# Computed volume per atom, formation energy, density of states near the Fermi level and density for crystals that contain tin

Here you'll find 14 crystals that contain tin. For each, the volume per atom, formation energy, density of states near the Fermi level and density were calculated with WC in SIESTA 5.4.2.

| crystal | structure | volume per atom (Å³) | formation energy (eV/atom) | DOS within 0.2 eV of the Fermi level (states/eV per atom) | density (g/cm³) |
|---|---|---|---|---|---|
| Si7Sn | P3m1 | 21.86 | 0.093 | 0.1 | 2.994 |
| Cu2SnTe3 | Imm2 | 28.80 | 0.016 | 0.2 | 6.041 |
| GeSn2C | R3m | 22.52 | 0.665 | 0.2 | 5.938 |
| CsLaSn2S6 | P4/mmm | 25.46 | -1.012 | 0.2 | 4.575 |
| RbLaSn2S6 | P4/mmm | 25.32 | -0.982 | 0.2 | 4.290 |
| Ag3Sn | P6_3/mmc | 18.63 | -0.041 | 0.3 | 9.856 |
| AgAuSn3 | C2 | 23.98 | -0.011 | 0.4 | 9.155 |
| Ag2AuSn3 | Cmmm | 21.30 | 0.024 | 0.4 | 9.992 |
| NiCu4AgSn2 | Pm | 14.56 | 0.026 | 0.4 | 9.381 |
| Lu2In3Sn3 | Pmm2 | 24.15 | -0.389 | 0.5 | 9.030 |
| SnBiF | P-6m2 | 21.74 | -0.824 | 0.5 | 8.827 |
| Ni3Ag3Sn2 | P-4m2 | 15.44 | 0.022 | 0.5 | 9.912 |
| Sn6O | P-31m | 24.35 | -0.182 | 0.6 | 7.096 |
| HfSn | R-3m | 21.90 | -0.210 | 0.7 | 11.269 |

HfSn comes out on top for density with 11.269 g/cm³, while Si7Sn sits at the bottom with 2.994 g/cm³. On the whole, a higher density goes along with a higher density of states near the Fermi level in this table. Ag3Sn and Sn6O go against the trend. With 9.856 g/cm³ against 7.096 g/cm³, Ag3Sn has the higher density, yet its density of states near the Fermi level of 0.3 states/eV per atom is lower than the 0.6 states/eV per atom of Sn6O. The 5 crystals that contain silver have a mean density of 9.659 g/cm³, the others one of 6.673 g/cm³.